**Crystals of space group P4_2/mnm: net spin moment per atom, volume per atom, band gap and density**

Ran 10 crystals of space group P4_2/mnm in GPAW with PBE. The table lists the resulting net spin moment per atom, volume per atom, band gap and density.

| crystal | net moment per atom (μB) | volume per atom (Å³) | band gap (eV) | density (g/cm³) |
|---|---|---|---|---|
| Zn3Co | 0.02 | 15.60 | 0.00 | 6.787 |
| MoO2 | 0.67 | 11.59 | 0.00 | 6.112 |
| Cr2TeO6 | 0.66 | 10.68 | 0.00 | 5.660 |
| VO2 | 0.33 | 10.06 | 0.00 | 4.563 |
| CrO2 | 0.67 | 9.66 | 0.00 | 4.813 |
| Ta2FeO6 | 0.44 | 11.86 | 0.17 | 7.995 |
| FeF2 | 0.00 | 12.56 | 0.40 | 4.134 |
| CoF2 | 0.00 | 12.03 | 0.56 | 4.458 |
| NiF2 | 0.00 | 11.50 | 1.29 | 4.655 |
| MnF2 | 0.00 | 13.61 | 2.11 | 3.781 |

The 4 crystals that contain fluorine average 1.09 eV in band gap. The others average 0.03 eV. Most crystals here follow one pattern. The larger the net spin moment per atom, the smaller the band gap. A few break it. Not all pairs follow. For Ta2FeO6, net spin moment per atom is 0.44 μB and band gap is 0.17 eV. For Zn3Co, net spin moment per atom is 0.02 μB and band gap is 0.00 eV. So the larger net spin moment per atom comes with the larger band gap here. With PBE, volumes are usually a little too large. Densities are a little too low as a result.